Ionisation energy, minimum direct gap and electron affinity for films with (10-10) faces

This data set lists the ionisation energy, minimum direct gap and electron affinity of 9 films with (10-10) faces. All values were calculated with PBEsol in GPAW. The calculations use structures previously relaxed with a different method, PBE.

| crystal | crystal structure | film | ionisation energy (eV) | minimum direct gap (eV) | electron affinity (eV) |
|---|---|---|---|---|---|
| InN(10-10) | wurtzite | 15.5 Å | 5.271 | 0.210 | 5.061 |
| GaAlN2(10-10) | R-3m | 3.4 Å | 5.224 | 0.322 | 4.949 |
| GaAs(10-10) | wurtzite | 17.5 Å | 4.903 | 0.590 | 4.313 |
| PbSnS2(10-10) | R-3m | 7.3 Å | 5.062 | 0.872 | 4.304 |
| InP(10-10) | wurtzite | 10.9 Å | 5.156 | 0.997 | 4.159 |
| Al5GaAs6(10-10) | P31m | 18.2 Å | 5.237 | 1.519 | 3.993 |
| LiMgP(10-10) | P-62m | 5.7 Å | 3.941 | 0.384 | 3.641 |
| LuF3(10-10) | P-3m1 | 13.4 Å | 8.692 | 6.596 | 2.096 |
| SiC(10-10) | P6_3mc | 5.4 Å, H-capped | 5.083 | 3.039 | 2.044 |

InN(10-10) has the largest electron affinity of all entries, at 5.061 eV. At the other end is SiC(10-10), with 2.044 eV. In most cases, the entries with a larger electron affinity are those with a smaller minimum direct gap. PbSnS2(10-10) and LiMgP(10-10) go against this tendency. The electron affinity of PbSnS2(10-10) is larger (4.304 eV compared with 3.641 eV), but its minimum direct gap, at 0.872 eV, is larger than the 0.384 eV of LiMgP(10-10).